### Crystals of space group P-3m1 that contain silver: maximum zone-centre phonon frequency without LO shift, longitudinal speed of sound and transverse speed of sound

Below are the maximum zone-centre phonon frequency without LO shift, longitudinal speed of sound and transverse speed of sound of 9 crystals of space group P-3m1 that contain silver. Each value comes from a PET-OMat-S calculation carried out in UPET.

| crystal | max. phonon at Γ, no LO shift (cm⁻¹) | longitudinal speed of sound (km/s) | transverse speed of sound (km/s) |
|---|---|---|---|
| Al6Co3AgIr2 | 334.8 | 5.26 | 2.5 |
| Al5CoAg2 | 333.4 | 4.84 | 2.3 |
| NiCu2Ag | 262.2 | 4.62 | 2.2 |
| Al6Co3AgPt2 | 311.3 | 4.94 | 2.2 |
| AlCu2Ag | 304.8 | 4.50 | 2.1 |
| NiAg | 252.7 | 4.24 | 1.9 |
| NiAgSn2 | 208.7 | 3.62 | 1.8 |
| CuAgSb2 | 167.5 | 3.30 | 1.5 |
| AgAuSn2 | 170.5 | 2.96 | 1.2 |

Crystals with a higher maximum zone-centre phonon frequency without LO shift tend to have a higher transverse speed of sound as well. AlCu2Ag and NiCu2Ag provide a counterexample. The maximum zone-centre phonon frequency without LO shift of AlCu2Ag is higher (304.8 cm⁻¹ against 262.2 cm⁻¹), but the transverse speed of sound of AlCu2Ag is lower (2.1 km/s against 2.2 km/s).